# Volume per atom, formation energy and density of crystals of space group P4/mmm that contain germanium

Here are 7 crystals of space group P4/mmm that contain germanium, each with its volume per atom, formation energy and density. The numbers come from calculations with LDA, run in GPAW.

\begin{tabular}{lrrr}
\hline
crystal & volume per atom (Å³) & formation energy (eV/atom) & density (g/cm³) \\
\hline
Sr2SiGeO6 & 10.2 & -2.893 & 6.08 \\
Mg2GePBr3 & 22.2 & -1.009 & 4.19 \\
Hf2Co4SiGe & 12.6 & -0.444 & 11.46 \\
GeSnS2 & 20.9 & -0.402 & 5.08 \\
HfCo2Ge & 13.1 & -0.378 & 11.68 \\
GeSnSe2 & 23.3 & -0.301 & 6.21 \\
GeSnTe2 & 27.6 & -0.150 & 6.71 \\
\hline
\end{tabular}

- Look down the table, and a pattern appears. A higher formation energy generally goes with a larger volume per atom.
- HfCo2Ge and Mg2GePBr3 go against this tendency. HfCo2Ge has the higher formation energy, -0.378 eV/atom against -1.009 eV/atom. Yet its volume per atom is smaller, 13.1 Å³ against 22.2 Å³.
- In GeSnS2 20.9 Å³, GeSnSe2 23.3 Å³, GeSnTe2 27.6 Å³, a single element moves down its group. The volume per atom climbs steadily along the way.
- Among the crystals, 3 contain tin. Their mean volume per atom is 23.9 Å³, compared with 14.5 Å³ for the others.

Calculations like these cannot tell whether every one of these crystals can actually be made. Some of them exist only on paper.